**Crystals of four elements: band gap and effective electron mass**

The table lists the band gap and effective electron mass of 8 crystals of four elements. All values were calculated with PBEsol in SIESTA.

```
crystal       structure  band gap (eV)  electron mass (mₑ)
Al4In4Sb5As3       Pmm2            0.3               0.041
CdPbTeSe           P3m1            0.6               0.170
Al2GaInO6         P-3m1            2.5               0.278
BaHfSO2          P4/mmm            1.9               0.367
ScTa2AgO7        P4/mmm            1.5               0.499
Na2TaNbO6            R3            2.5               0.595
Ba2WPbO6           I4/m            2.0               0.635
TaNbP2O10          P4mm            3.1               1.380
```

Crystals with a larger effective electron mass tend to have a larger band gap. The trend is not strict. ScTa2AgO7 and Al2GaInO6 run against this trend. ScTa2AgO7 has the larger effective electron mass (0.499 mₑ against 0.278 mₑ). Yet its band gap is smaller, at 1.5 eV against 2.5 eV. Splitting the table helps here. The 3 crystals that contain tantalum average 2.4 eV in band gap, and the rest average 1.5 eV.